# Lattice parameter a and Young's modulus for a set of crystals of space group Pm-3m

We ran GFN1-xTB calculations in tblite for 11 crystals of space group Pm-3m and report their lattice parameter a and Young's modulus in the following table.

| crystal | a (Å) | Young's modulus (GPa) |
|---|---|---|
| V4CN3 | 4.07 | 225.8 |
| Al4AsP3 | 5.14 | 107.8 |
| Ga3InAs4 | 5.34 | 73.6 |
| CuAg3Br4 | 5.76 | 32.2 |
| Cu3AgBr4 | 5.55 | 47.8 |
| SiGe3C4 | 4.34 | 317.6 |
| Ag4BrCl3 | 5.66 | 24.4 |
| V4C3N | 4.11 | 285.8 |
| Si4Ge3Sn | 5.32 | 111.2 |
| Ag4Br3Cl | 5.80 | 27.2 |
| TiIn3N4 | 4.58 | 238.8 |

As a rule, the Young's modulus tends to be lower where the lattice parameter a is larger. An example that does not fit is SiGe3C4, whose lattice parameter a (4.34 Å) is larger than that of V4CN3 (4.07 Å), although its Young's modulus (317.6 GPa) is higher than that of V4CN3 (225.8 GPa).